### Crystals of space group I4mm: calculated density and volume per atom

Calculations with PET-OMat-S, run in UPET, gave the density and volume per atom of 9 crystals of space group I4mm, which are listed in the table. The mean atomic mass was derived from the formula of each crystal rather than calculated.

```
crystal       density (g/cm³)  mean atomic mass (u)  volume per atom (Å³)
LaIrGe3                   8.9                   110                 20.41
Ba4Pd8Sb4PN3              7.4                    98                 22.05
HfMoSe5                   3.9                    96                 40.84
Ni6SbTe2                  8.7                    81                 15.40
Ni6SbSe2                  8.2                    70                 14.17
SmCuBiO4                  8.3                    70                 13.96
MnAl4FeMo6                7.5                    66                 14.68
Ni6SbS2                   7.4                    60                 13.36
Al3NiRu                   6.0                    48                 13.32
```

A larger volume per atom tended to go with a higher mean atomic mass in this set. Comparing HfMoSe5 with LaIrGe3 went against the tendency: the volume per atom of HfMoSe5 was larger (40.84 Å³ against 20.41 Å³), yet its mean atomic mass was lower (96 u against 110 u). Splitting the table gave a mean volume per atom of 14.06 Å³ for the 4 crystals that contain nickel and of 22.39 Å³ for the rest.